Each row is one of 14 arsenic-doped crystals. The columns hold the maximum gap near the Fermi level and maximum atomic spin moment. We calculated them in VASP with HSE06. We did not relax the structures with the same method. That step was done with PBEsol.

\begin{tabular}{lrrrr}
\hline
crystal & crystal structure & defect & max. gap near the Fermi level (eV) & max. spin moment of an atom (μB) \\
\hline
In2SeS & – & As-doped, sheet, cell of 32 atoms & 1.424 & 0.278 \\
CdSe & wurtzite & As-doped, cell of 36 atoms & 1.031 & 0.214 \\
Cd2SeS & P3m1 & As-doped, cell of 36 atoms & 0.907 & 0.248 \\
LaAlO3 & R-3c & As-doped, cell of 40 atoms & 1.928 & 0.345 \\
MgTiO3 & – & As-doped, sheet, cell of 30 atoms & 2.103 & 0.387 \\
Mg2SeS & R-3m & As-doped, cell of 32 atoms & 2.243 & 0.302 \\
Mg6ZnCdO8 & P4/mmm & As-doped, cell of 32 atoms & 1.550 & 0.368 \\
Ca3SiO5 & R3m & As-doped, cell of 27 atoms & 3.411 & 0.388 \\
MgCd2S3 & P3m1 & As-doped, cell of 24 atoms & 1.721 & 0.351 \\
RbKSe3 & P1 & As-doped, cell of 30 atoms & 0.849 & 0.257 \\
Th2SeN2 & I4/mmm & As-doped, cell of 25 atoms & 1.676 & 0.295 \\
SnS2 & – & As-doped, sheet, cell of 36 atoms & 1.226 & 0.245 \\
ZrSiC2 & P3m1 & As-doped, cell of 48 atoms & 1.187 & 0.063 \\
ZnSe & wurtzite & As-doped, +2\% biaxial strain in the (0001) plane, cell of 36 atoms & 1.880 & 0.162 \\
\hline
\end{tabular}

Of all crystals here, As-doped Ca3SiO5 has the largest maximum atomic spin moment: 0.388 μB. As-doped ZrSiC2 has the smallest maximum atomic spin moment: 0.063 μB. In most cases a larger maximum atomic spin moment goes with a larger maximum gap near the Fermi level. The tendency does not always hold. For As-doped In2SeS the maximum atomic spin moment is 0.278 μB, for As-doped ZnSe it is 0.162 μB. The maximum gap near the Fermi level of As-doped In2SeS is 1.424 eV, which is smaller than the 1.880 eV of As-doped ZnSe. As-doped Mg6ZnCdO8 against As-doped Mg2SeS breaks the tendency too. The maximum atomic spin moment is 0.368 μB for As-doped Mg6ZnCdO8 and 0.302 μB for As-doped Mg2SeS, so As-doped Mg6ZnCdO8 has the larger maximum atomic spin moment. Even so, As-doped Mg6ZnCdO8 has the smaller maximum gap near the Fermi level, with 1.550 eV against 2.243 eV. The mean maximum atomic spin moment is 0.372 μB for the 4 crystals that contain oxygen. It is 0.241 μB for all the others. As-doped MgTiO3 and As-doped Ca3SiO5 have nearly the same maximum atomic spin moment, 0.387 μB and 0.388 μB. Their maximum gap near the Fermi level differs clearly: 2.103 eV against 3.411 eV.